### Effective electron mass and band gap of crystals that contain selenium

Calculations with PBE in FLEUR gave effective electron mass and band gap for 9 crystals that contain selenium, as tabulated below. Structural relaxation was done separately, with PBEsol, before these runs. The mean atomic mass is not a calculated result. It follows from the formula.

| crystal | structure | electron mass (mₑ) | band gap (eV) | mean atomic mass (u) |
|---|---|---|---|---|
| ZrCdAu6Se6 | R3 | 0.22 | 0.5 | 133 |
| NaSbTeSe | P3m1 | 0.12 | 0.4 | 88 |
| MgPbSeS | R3m | 0.28 | 0.8 | 86 |
| SrSe | rock salt | 0.38 | 2.2 | 83 |
| Zn2HgSeS2 | P3m1 | 0.08 | 0.6 | 79 |
| Mg3Te2Se | Imm2 | 0.18 | 2.2 | 68 |
| Sr4SeS3 | Pm-3m | 0.40 | 2.4 | 66 |
| NaPTeSe | R3m | 0.14 | 0.7 | 65 |
| MgZn2CdSe2S2 | Cm | 0.15 | 1.7 | 61 |

Effective electron mass generally follows band gap: crystals whose band gap is larger mostly have a larger effective electron mass. Mg3Te2Se and MgPbSeS do not fit this pattern. Band gap is larger for Mg3Te2Se (2.2 eV against 0.8 eV), while its effective electron mass is smaller (0.18 mₑ against 0.28 mₑ). Values of effective electron mass range from 0.08 mₑ for Zn2HgSeS2 to 0.40 mₑ for Sr4SeS3. The 3 entries that contain tellurium have an average effective electron mass of 0.15 mₑ, compared with 0.25 mₑ for all other entries.